The table below lists the Young's modulus and formation energy of 9 crystals of space group Cm. All values were calculated with SevenNet-l3i5 in SevenNet. It should be kept in mind that such calculations cannot tell whether every one of these crystals can actually be made. Some are known only on paper.

\begin{tabular}{lrr}
\hline
crystal & Young's modulus (GPa) & formation energy (eV/atom) \\
\hline
La4B2NO4 & 121.77 & -2.30 \\
MgZn4CdO6 & 95.19 & -1.55 \\
Sc4AlGa3In2N10 & 212.90 & -0.81 \\
Ni2PdPtIr4Si8 & 105.91 & -0.63 \\
Cr5Te3S5 & 66.35 & -0.49 \\
Al3GaInAs5 & 75.78 & -0.41 \\
AlGaIn3As5 & 65.58 & -0.31 \\
Ni3AgSn2Sb & 81.23 & -0.13 \\
Ga5SbAsPN2 & 57.70 & -0.07 \\
\hline
\end{tabular}

Among the crystals in the table, Sc4AlGa3In2N10 has the highest Young's modulus (212.90 GPa) and Ga5SbAsPN2 has the lowest Young's modulus (57.70 GPa). In most cases, a higher formation energy goes together with a lower Young's modulus. The trend does not hold for Ni3AgSn2Sb and Cr5Te3S5. Although Ni3AgSn2Sb has the higher formation energy of the two (-0.13 eV/atom against -0.49 eV/atom), its Young's modulus is higher than that of Cr5Te3S5 (81.23 GPa against 66.35 GPa). Averaged over the 3 crystals that contain nitrogen, the Young's modulus is 130.79 GPa. For the others, the mean is 81.67 GPa.